The Fermi velocity and density of states near the Fermi level of crystals that contain indium from calculation

The calculations used LDA as implemented in FLEUR. They were carried out for 13 crystals that contain indium. The table gives the resulting Fermi velocity and density of states near the Fermi level. The calculations used structures relaxed earlier with PBE. Mean atomic masses come from the formulas alone. No calculation was needed for them.

\begin{tabular}{lrrrr}
\hline
crystal & structure & mean atomic mass (u) & mean Fermi velocity (×10⁵ m/s) & DOS within 0.2 eV of the Fermi level (states/eV per atom) \\
\hline
InBi & NiAs type & 161.90 & 7.653 & 0.65 \\
Ba2InBi & Amm2 & 149.62 & 3.080 & 0.65 \\
AlInBi2 & R-3m & 139.94 & 8.089 & 0.62 \\
InBi & R-3m & 161.90 & 10.497 & 0.61 \\
InHF & half-Heusler & 44.94 & 3.491 & 0.52 \\
InTe & rock salt & 121.21 & 9.443 & 0.50 \\
ZrInAuPd & P4mm & 127.36 & 5.182 & 0.46 \\
ZrInNiAu & P4mm & 115.43 & 5.386 & 0.44 \\
Al2In & I4/mmm & 56.26 & 12.103 & 0.42 \\
InCd3 & R-3m & 113.01 & 10.012 & 0.37 \\
InCu & P4/mmm & 89.18 & 11.182 & 0.37 \\
LiIn & Fd-3m & 60.88 & 6.413 & 0.21 \\
GaInSbP & P3m1 & 84.32 & 3.308 & 0.17 \\
\hline
\end{tabular}

Sorted by Fermi velocity, the table starts with Ba2InBi at 3.080 ×10⁵ m/s. It ends with Al2In at 12.103 ×10⁵ m/s. Sorting the crystals by Fermi velocity does not put them in any clear order of density of states near the Fermi level.